For 10 films with (110) faces I calculated the minimum direct gap and electron affinity with PBE, using GPAW, and the following table sets out the results. I should add that the structures themselves were relaxed earlier with PBEsol, not with the method used for these values.

```
crystal       crystal structure    film  minimum direct gap (eV)  electron affinity (eV)
InN(110)            zinc blende   5.3 Å                     0.75                   4.511
GaAs(110)           zinc blende  16.0 Å                     0.93                   3.876
AlSb(110)           zinc blende  19.6 Å                     1.25                   4.196
MgCdS2(110)              P4/mmm  15.9 Å                     1.28                   4.478
SnS2(110)                 I-42d   8.1 Å                     1.64                   4.876
CuCl(110)           zinc blende   5.6 Å                     1.77                   2.930
ZnTe(110)           zinc blende  13.0 Å                     1.78                   3.321
ZnSe(110)           zinc blende   8.0 Å                     1.96                   3.713
Li2GeO3(110)             Cmc2_1   9.5 Å                     3.59                   2.403
CsCl(110)             rock salt   9.7 Å                     4.30                   1.198
```

As a rough rule, the larger the minimum direct gap, the smaller the electron affinity, with some exceptions. Not every pair fits. For SnS2(110) and GaAs(110) the minimum direct gap is 1.64 eV and 0.93 eV, the electron affinity 4.876 eV and 3.876 eV, so SnS2(110) has the larger electron affinity in spite of its larger minimum direct gap. Of the crystals in the table, SnS2(110) has the largest electron affinity (4.876 eV) and CsCl(110) the smallest (1.198 eV).